We ran PBE calculations in VASP 6.6.1 on 15 crystals of three elements and collected their volume per atom and density in the table below. The mean atomic mass is not a calculated result. It follows directly from the formula.

\begin{tabular}{lrrrr}
\hline
crystal & structure & mean atomic mass (u) & volume per atom (Å³) & density (g/cm³) \\
\hline
TiSiTe4 & F-43m & 97.73 & 28.1 & 5.77 \\
TiCoH3 & cubic perovskite & 21.96 & 6.8 & 5.37 \\
GeB2C3 & P6/mmm & 21.71 & 16.3 & 2.21 \\
B3AsN2 & P3m1 & 22.56 & 8.4 & 4.46 \\
Be4Ga2C & P4mm & 26.79 & 14.1 & 3.16 \\
Ta2AlN3 & P3m1 & 71.82 & 12.5 & 9.56 \\
In3PN2 & P-3m1 & 67.24 & 15.8 & 7.05 \\
MgS2I3 & P4/mmm & 78.19 & 33.4 & 3.89 \\
RbTaAs2 & P4/mmm & 104.07 & 22.8 & 7.57 \\
ScB2Sb3 & Immm & 71.98 & 28.3 & 4.22 \\
Si3Sb2Te & P3m1 & 75.90 & 22.5 & 5.61 \\
VBiSe3 & P6\_3/mmc & 99.37 & 22.6 & 7.30 \\
GeSn2P2 & I4/mmm & 74.40 & 23.4 & 5.29 \\
SnPb2O3 & P-4m2 & 96.85 & 18.9 & 8.51 \\
Al4Fe3Co & I4/mmm & 41.80 & 11.8 & 5.87 \\
\hline
\end{tabular}

Of all the entries, MgS2I3 has the largest volume per atom, at 33.4 Å³, and TiCoH3 has the smallest, at 6.8 Å³. The mean atomic mass and the volume per atom mostly rise together here, with a few crystals out of step.

An exception to watch for is RbTaAs2. Its mean atomic mass of 104.07 u is above the 78.19 u of MgS2I3, and still its volume per atom (22.8 Å³) is smaller than that of MgS2I3 (33.4 Å³). Split the table in two: the 3 crystals that contain nitrogen average 12.2 Å³ in volume per atom, and the rest average 20.8 Å³. The mean atomic mass barely differs between Ta2AlN3 (71.82 u) and ScB2Sb3 (71.98 u). The volume per atom does: 12.5 Å³ against 28.3 Å³.